# Crystals of space group R3m: calculated minimum direct gaps

The minimum direct gaps shown in the table for 6 crystals of space group R3m are not measured but computed, using HSE06 as implemented in the unnamed code. It should be kept in mind that the geometries come from a prior relaxation with r2SCAN+rVV10. While the other values are calculated, the mean atomic mass simply follows from the chemical formula of each crystal.

| crystal | mean atomic mass (u) | minimum direct gap (eV) |
|---|---|---|
| WSe2 | 113.93 | 2.036 |
| Sc2TeSe2 | 75.09 | 1.927 |
| MoSe2 | 84.63 | 1.903 |
| GeBi2Te4 | 143.00 | 0.680 |
| Sc2GeSe4 | 68.35 | 1.366 |
| WTe2 | 146.35 | 1.472 |

Knowing the mean atomic mass of a crystal in this table tells us little about its minimum direct gap, since the two are not related in any evident way.